# Computed maximum atomic spin moment and work function: films with (11-20) faces

Using the unnamed code with PBEsol, we computed maximum atomic spin moment and work function for 16 films with (11-20) faces. The values follow.

| crystal | crystal structure | film | max. spin moment of an atom (μB) | work function (eV) |
|---|---|---|---|---|
| Ni4PdPt2(11-20) | R3m | 6.6 Å | 0.90 | 4.876 |
| Fe2Si(11-20) | P-3m1 | 7.8 Å | 2.47 | 4.991 |
| Ti2Al3Co3(11-20) | R3m | 6.9 Å | 1.80 | 3.905 |
| MnFeNiPt(11-20) | R3m | 4.0 Å | 3.81 | 4.588 |
| EuZn2P2(11-20) | P-3m1 | 6.0 Å | 6.76 | 3.510 |
| Co2Ni2Pt(11-20) | R3m | 5.1 Å | 1.95 | 4.749 |
| CrTe(11-20) | NiAs type | 6.1 Å | 3.35 | 4.339 |
| CoCu2Ag(11-20) | P-6m2 | 5.2 Å | 1.75 | 4.432 |
| CoNiPd(11-20) | P3m1 | 3.9 Å | 2.01 | 4.697 |
| MnCoSn(11-20) | P6_3/mmc | 6.4 Å | 3.24 | 4.579 |
| AlCo2(11-20) | P-3m1 | 7.9 Å | 1.80 | 4.932 |
| CsCrS2(11-20) | R-3m | 3.7 Å | 2.55 | 2.918 |
| Ti3V10Cr2C10(11-20) | – | 7 Å, Cr at the surface | 0.79 | 4.023 |
| CoW(11-20) | WC type | 6.7 Å | 0.75 | 4.263 |
| FeCo3(11-20) | P-6m2 | 6.1 Å | 2.85 | 4.456 |
| MnNiF6(11-20) | R-3 | 7.4 Å | 2.68 | 7.988 |

Values of work function run from 2.918 eV (CsCrS2(11-20)) up to 7.988 eV (MnNiF6(11-20)). Sorting by the work function gives no clear trend in the maximum atomic spin moment. CrTe(11-20) and CoW(11-20) have nearly the same work function (4.339 eV, 4.263 eV) but clearly different maximum atomic spin moments (3.35 μB, 0.75 μB). For the 3 entries that contain manganese, the mean work function comes to 5.718 eV, compared with 4.315 eV for the rest.